A table of band gap and effective hole mass for crystals that contain sulfur

The table below collects the band gap and effective hole mass for 6 crystals that contain sulfur, computed with LAK in VASP. For the structures, we used ones already relaxed with LDA, a separate method from the one used here. Unlike the other columns, the mean atomic mass follows from the formula alone.

| crystal | structure | band gap (eV) | mean atomic mass (u) | hole mass (mₑ) |
|---|---|---|---|---|
| In2CdS4 | spinel | 2.6 | 67.18 | 1.0 |
| Zn5HgS6 | P3m1 | 1.9 | 59.99 | 0.7 |
| Lu2CdS4 | spinel | 1.9 | 84.37 | 0.5 |
| Li7TaS6 | R3 | 1.8 | 30.13 | 0.5 |
| IrSbS | Pmn2_1 | 1.0 | 115.35 | 0.5 |
| Li2Bi2Se3S | Imm2 | 0.9 | 87.60 | 0.1 |

There's a trend here: go to a larger band gap and the effective hole mass tends to be larger too. If we look down the band gap column, In2CdS4 has the largest band gap, 2.6 eV, while Li2Bi2Se3S has the smallest band gap, 0.9 eV.